### Crystals of space group P3m1 compared by formation energy, maximum zone-centre phonon frequency without LO shift and minimum optical phonon frequency

The table lists the formation energy, maximum zone-centre phonon frequency without LO shift and minimum optical phonon frequency of 11 crystals of space group P3m1, all calculated with PET-OMat-S in UPET.

| crystal | formation energy (eV/atom) | max. phonon at Γ, no LO shift (cm⁻¹) | min. optical phonon at Γ (cm⁻¹) |
|---|---|---|---|
| InAu3Pd | -0.1163 | 157.7 | 32.62 |
| NiAgAu4Sn6 | -0.1686 | 226.4 | 28.89 |
| Mn2Co5Pt3 | 0.0891 | 275.5 | 16.20 |
| Si3Ge13 | 0.0161 | 378.5 | 33.85 |
| Si2SnPb5 | 0.3276 | 404.8 | 16.30 |
| TaCrMo4N6 | -0.5661 | 543.9 | 83.69 |
| TaVN2 | -0.8389 | 562.4 | 112.36 |
| HfNbRuN3 | -0.7540 | 591.0 | 99.75 |
| Hf2CrCN2 | -1.1451 | 631.1 | 87.40 |
| InBSbP | 0.1047 | 757.2 | -40.09 |
| ScGa2B3N6 | -0.5466 | 1155.1 | -100.44 |

- On the whole, the formation energy is lower where the minimum optical phonon frequency is higher, although the rule is not strict.
- One exception is Si3Ge13, which has a higher minimum optical phonon frequency than ScGa2B3N6 (33.85 cm⁻¹ against -100.44 cm⁻¹) but a higher formation energy (0.0161 eV/atom against -0.5466 eV/atom).
- Of the crystals in the table, TaVN2 has the highest minimum optical phonon frequency, at 112.36 cm⁻¹, while ScGa2B3N6 has the lowest, at -100.44 cm⁻¹.

When reading the phonon frequencies below, treat each negative number as an imaginary frequency. Its presence means that the structure is not stable in this form.